# Computed density, minimum direct gap and mean nearest-neighbour distance for crystals that contain carbon

Listed below are 7 crystals that contain carbon together with their density, minimum direct gap and mean nearest-neighbour distance, as calculated with LDA using CP2K 2026.2.

```
crystal   structure  density (g/cm³)  minimum direct gap (eV)  mean nearest-neighbour distance (Å)
GeSnC14       P-4m2              5.1                      2.1                                 1.65
Si9C            I-4              2.6                      1.1                                 2.11
ZnCdC2O6        R-3              4.9                      4.1                                 1.46
TiSiC2         P3m1              3.7                      0.9                                 1.90
Si5SnC6        P31m              4.2                      2.3                                 1.89
Si4GeC7         P-6              2.9                      0.2                                 1.66
Si7PbC8          Pm              4.8                      1.3                                 1.88
```

With 5.1 g/cm³, the density of GeSnC14 is the highest in the table. That of Si9C, 2.6 g/cm³, is the lowest. The table shows a tendency for the density to be lower in crystals whose mean nearest-neighbour distance is larger. The trend does not hold for Si5SnC6 and Si4GeC7. Although the mean nearest-neighbour distance of Si5SnC6 is larger, at 1.89 Å compared with 1.66 Å, its density is higher: 4.2 g/cm³ against 2.9 g/cm³. With a mean nearest-neighbour distance of 1.65 Å for GeSnC14 and 1.66 Å for Si4GeC7, the two crystals are almost equal in this respect. Their density, however, is 5.1 g/cm³ and 2.9 g/cm³.